The table lists the Poisson's ratio and maximum zone-centre phonon frequency without LO shift of 11 crystals of space group C222, calculated with PET-OMat-S in UPET.

```
crystal       Poisson's ratio  max. phonon at Γ, no LO shift (cm⁻¹)
NiPdSn8                 0.325                                 169.3
CoNiSn8                 0.269                                 180.2
MgZnCd3Te4Se            0.326                                 245.7
Zr2TaGe6                0.229                                 247.3
NbMo2Ge6                0.238                                 260.5
Hf2TiSi6                0.245                                 359.1
ZrTa2Si6                0.209                                 382.9
Hf3VSi8                 0.225                                 393.0
ZnBeCd3Te4Se            0.304                                 397.7
TaNb3Si8                0.210                                 410.4
Hf3WO8                  0.397                                 792.2
```

Comparing maximum zone-centre phonon frequency without LO shift with Poisson's ratio for these crystals gave no clear tendency in either direction. The maximum zone-centre phonon frequency without LO shift of Hf3VSi8 (393.0 cm⁻¹) was close to that of ZnBeCd3Te4Se (397.7 cm⁻¹). Their Poisson's ratio, however, was clearly different, at 0.225 and 0.304. Of all entries, the maximum zone-centre phonon frequency without LO shift of Hf3WO8 was highest (792.2 cm⁻¹), and that of NiPdSn8 was lowest (169.3 cm⁻¹). The 3 crystals that contain hafnium had a mean maximum zone-centre phonon frequency without LO shift of 514.8 cm⁻¹, the others one of 286.8 cm⁻¹.